Results for crystals of three elements: estimated Vickers hardness, minimum optical phonon frequency and formation energy

For 11 crystals of three elements, the table shows estimated Vickers hardness, minimum optical phonon frequency and formation energy. These are results of PET-MAD-S 1.6 calculations run in UPET.

| crystal | estimated Vickers hardness (GPa) | min. optical phonon at Γ (cm⁻¹) | formation energy (eV/atom) |
|---|---|---|---|
| Si4GeC (Imm2) | 10 | 124.76 | 0.25 |
| Al7As5P2 (R3m) | 6 | 42.38 | -0.64 |
| Si5Ge2Sn5 (Pmm2) | 5 | 40.88 | 0.12 |
| Al5As4P (I-4m2) | 6 | 76.37 | -0.64 |
| Ga3In2P5 (Cm) | 6 | 65.20 | -0.44 |
| GaB3P4 (P-43m) | 17 | 194.53 | -0.30 |
| In4AsP3 (Cm) | 4 | 51.88 | -0.37 |
| SiGe3Sn2 (P3m1) | 5 | 47.21 | 0.08 |
| Al4P3N (P-43m) | 9 | 175.90 | -0.77 |
| Al7GaP8 (Pm) | 7 | 98.83 | -0.70 |
| Al4SbAs3 (P-43m) | 6 | 86.71 | -0.49 |

- GaB3P4 has the highest estimated Vickers hardness in the table, at 17 GPa, and In4AsP3 the lowest, at 4 GPa.
- Crystals with a higher minimum optical phonon frequency mostly have a higher estimated Vickers hardness as well.
- Not every pair follows the tendency. In4AsP3 has a higher minimum optical phonon frequency than Al7As5P2 (51.88 cm⁻¹ and 42.38 cm⁻¹), but its estimated Vickers hardness is lower (4 GPa and 6 GPa).
- Mean estimated Vickers hardness: 10 GPa for the 3 crystals that contain gallium, 6 GPa for the rest.